The density and lattice parameter a of crystals of space group R3 that contain tellurium

Below you will find 7 crystals of space group R3 that contain tellurium. Their density and lattice parameter a were calculated with SevenNet-0, and SevenNet 0.13.0 was the program used. Strictly speaking, the mean atomic mass is not a result of these calculations but a value that follows from the formula.

```
crystal,mean atomic mass (u),density (g/cm³),a (Å)
MgZn5Te6,93.1,5.1,7.64
Zn3TeS2,64.6,4.6,6.98
Zn6TeSeS4,60.6,4.5,6.88
Ni3TeO6,40.0,6.2,5.16
Fe3TeO6,39.1,5.6,5.37
Li2ZrTeO6,32.9,4.9,5.25
NaTeH6O6F,18.1,3.1,6.12
```

Looking down the column, MgZn5Te6 has the largest lattice parameter a in the table (7.64 Å), while Ni3TeO6 has the smallest (5.16 Å). As a general pattern, the mean atomic mass tends to be higher where the lattice parameter a is larger. Some crystals may not follow it. Not every pair follows it. Compare NaTeH6O6F and Ni3TeO6: the lattice parameter a of NaTeH6O6F is 6.12 Å, that of Ni3TeO6 is 5.16 Å, but for the mean atomic mass we find 18.1 u for NaTeH6O6F and 40.0 u for Ni3TeO6, so the mean atomic mass of NaTeH6O6F is lower. If we average separately, the 4 crystals that contain oxygen reach a mean lattice parameter a of 5.47 Å, and the rest reach 7.17 Å.